Below are lattice parameter c and maximum atomic spin moment for 16 crystals of space group P4_2nm that contain fluorine, as obtained from calculations with PBE+U in VASP 6.6.1. Mean atomic masses are derived from the formulas, not from the calculations.

```
crystal    c (Å)  max. spin moment of an atom (μB)  mean atomic mass (u)
CoNiF6     8.669                              1.83                 28.95
LiVNiF6    9.260                              1.89                 25.62
LiFeCuF6   9.455                              4.41                 26.70
NaCrNiF6   9.492                              2.94                 27.52
LiVFeF6    9.506                              3.79                 25.30
LiMnCuF6   9.556                              3.92                 26.60
VNiCuF6    9.607                              2.20                 31.91
AlFeAgF6   9.609                              3.80                 33.85
NaVZnF6    9.687                              1.90                 28.14
ZnCrAgF6   9.725                              2.93                 37.69
LiNiPtF6   9.803                              1.83                 41.63
VAgF6      9.806                              0.00                 34.10
InNiCuF6   9.874                              1.83                 39.01
CrFeAgF6   9.874                              3.79                 36.63
TlCoRhF6   9.956                              2.79                 53.36
MnAgRhF6  10.079                              4.67                 42.19
```

Of all entries, MnAgRhF6 shows the largest lattice parameter c (10.079 Å) and CoNiF6 the smallest (8.669 Å). Crystals with a higher mean atomic mass tend to have a larger lattice parameter c as well. The tendency does not hold for CoNiF6 compared with LiVFeF6. With mean atomic mass values of 28.95 u and 25.30 u, their lattice parameters c are 8.669 Å and 9.506 Å, so the lattice parameter c of CoNiF6 is smaller.